**Table of defect formation energy, gap between filled and empty levels and maximum shift of a host atom for point defects in crystals that contain indium**

The defect formation energy, gap between filled and empty levels and maximum shift of a host atom shown for these 20 point defects in crystals that contain indium come from LDA calculations run in CP2K.

<table>
<tr><th>crystal</th><th>crystal structure</th><th>defect</th><th>defect formation energy (eV)</th><th>gap between filled and empty levels (eV)</th><th>max. shift of a host atom (Å)</th></tr>
<tr><td>Al3In3As5P</td><td>P3m1</td><td>As-on-In antisite (site 3 of 3), cell of 36 atoms</td><td>1.5</td><td>0.64</td><td>0.09</td></tr>
<tr><td>Ga3InSe4</td><td>P3m1</td><td>Se vacancy (site 2 of 4), cell of 31 atoms</td><td>3.1</td><td>0.25</td><td>0.12</td></tr>
<tr><td>AlGa2InO6</td><td>Cm</td><td>O vacancy (next to 2 Al and 1 Ga), cell of 29 atoms</td><td>5.2</td><td>1.22</td><td>0.28</td></tr>
<tr><td>In2Cu2SeS3</td><td>C2</td><td>Se-on-S antisite (site 2 of 2), cell of 32 atoms</td><td>0.4</td><td>0.03</td><td>0.16</td></tr>
<tr><td>AlIn4As4P</td><td>Cm</td><td>In vacancy (site 1 of 4), cell of 29 atoms</td><td>3.5</td><td>0.00</td><td>0.50</td></tr>
<tr><td>Ga2In2AsP3</td><td>R3m</td><td>P-on-As antisite, cell of 32 atoms</td><td>−0.2</td><td>0.24</td><td>0.07</td></tr>
<tr><td>Al2GaInSe6</td><td>R3</td><td>Se vacancy (site 1 of 2), cell of 29 atoms</td><td>2.1</td><td>0.65</td><td>1.23</td></tr>
<tr><td>AlInAs2</td><td>P-4m2</td><td>As-on-Al antisite, +2% biaxial strain in the (001) plane, cell of 32 atoms</td><td>2.1</td><td>0.44</td><td>0.13</td></tr>
<tr><td>GaIn4AsP4</td><td>R3m</td><td>As-on-P antisite (site 1 of 4), cell of 30 atoms</td><td>0.1</td><td>0.05</td><td>0.07</td></tr>
<tr><td>Al2In3As4P</td><td>R3m</td><td>P-on-As antisite (next to 1 Al and 3 In), cell of 30 atoms</td><td>−0.2</td><td>0.46</td><td>0.07</td></tr>
<tr><td>InTe</td><td>I4/mcm</td><td>In vacancy (4-fold site), cell of 31 atoms</td><td>1.6</td><td>0.00</td><td>0.52</td></tr>
<tr><td>Al5InSb6</td><td>Pm</td><td>Sb vacancy (site 5 of 6), cell of 23 atoms</td><td>3.5</td><td>0.00</td><td>0.73</td></tr>
<tr><td>In2TeSe</td><td>Pmn2_1</td><td>Se-on-Te antisite (site 1 of 2), cell of 32 atoms</td><td>−0.3</td><td>0.10</td><td>0.08</td></tr>
<tr><td>Ga2InAsP2</td><td>Cm</td><td>In vacancy, cell of 35 atoms</td><td>3.9</td><td>0.00</td><td>0.31</td></tr>
<tr><td>GaInS2</td><td>P-6m2</td><td>Ga vacancy, cell of 31 atoms</td><td>3.3</td><td>0.00</td><td>1.10</td></tr>
<tr><td>GaInSe2</td><td>P-6m2</td><td>F interstitial, cell of 33 atoms</td><td>−2.6</td><td>0.00</td><td>0.07</td></tr>
<tr><td>AgInTe2</td><td>P-4m2</td><td>Ag vacancy, cell of 31 atoms</td><td>0.4</td><td>0.00</td><td>0.27</td></tr>
<tr><td>InAlN2</td><td>Pmn2_1</td><td>In interstitial, cell of 33 atoms</td><td>7.7</td><td>0.00</td><td>1.33</td></tr>
<tr><td>GaIn5P6</td><td>P-4m2</td><td>Ga-on-In antisite (site 3 of 3), cell of 24 atoms</td><td>−0.3</td><td>0.56</td><td>0.14</td></tr>
<tr><td>Al5InAs6</td><td>P3m1</td><td>In-on-Al antisite (site 4 of 5), cell of 48 atoms</td><td>0.6</td><td>1.01</td><td>0.15</td></tr>
</table>

Crystals with a larger maximum shift of a host atom tend to have a higher defect formation energy, though not in every case. The Se vacancy in Al2GaInSe6 has a larger maximum shift of a host atom than the O vacancy in AlGa2InO6 (1.23 Å against 0.28 Å). Its defect formation energy, at 2.1 eV, is nevertheless lower than the 5.2 eV of the O vacancy in AlGa2InO6. A further exception: the Ag vacancy in AgInTe2 has a larger maximum shift of a host atom than the Se vacancy in Ga3InSe4 (0.27 Å against 0.12 Å), while the defect formation energy of the Ag vacancy in AgInTe2 (0.4 eV) is lower than that of the Se vacancy in Ga3InSe4 (3.1 eV). At 7.7 eV, the defect formation energy of the In interstitial in InAlN2 is the highest in the table. That of the F interstitial in GaInSe2, at −2.6 eV, is the lowest.

Each defect is neutral, and its energy is for atoms exchanged with the pure elements.